Crystals that contain vanadium: shear modulus and bulk modulus

Values of shear modulus and bulk modulus for 11 crystals that contain vanadium follow. They were calculated with PET-OMAD-S in UPET 0.3.1.

```
crystal  structure  shear modulus (GPa)  bulk modulus (GPa)
NbVN2        P-62m                202.3               304.7
Ti2VCN2       Imm2                168.6               271.7
VSi2        P6_222                137.8               176.2
K2TaVO6      Fm-3m                120.2               186.4
BiVO4         Cmmm                 68.7               157.5
HfVB2       Pmn2_1                169.9               211.1
Ti3VCN        Imm2                101.9               170.2
V3Au         Pm-3n                 69.8               195.3
VWC         Pmn2_1                140.7               277.0
V2RuW      Heusler                118.5               247.7
V3Si         Pm-3n                 86.1               188.5
```

Shear modulus and bulk modulus tend to rise together. The trend does not hold for VSi2 and V3Au. VSi2 has the higher shear modulus, 137.8 GPa against 69.8 GPa, but its bulk modulus is lower, 176.2 GPa against 195.3 GPa.

Likewise, HfVB2 has a higher shear modulus than VWC (169.9 GPa against 140.7 GPa), and its bulk modulus (211.1 GPa) is nonetheless lower than that of VWC (277.0 GPa). The shear modulus hardly separates Ti2VCN2 (168.6 GPa) from HfVB2 (169.9 GPa), while the bulk modulus does, at 271.7 GPa and 211.1 GPa. The mean bulk modulus is 248.9 GPa among the 3 crystals that contain nitrogen and 205.0 GPa among the others. The bulk modulus is highest for NbVN2 (304.7 GPa) and lowest for BiVO4 (157.5 GPa).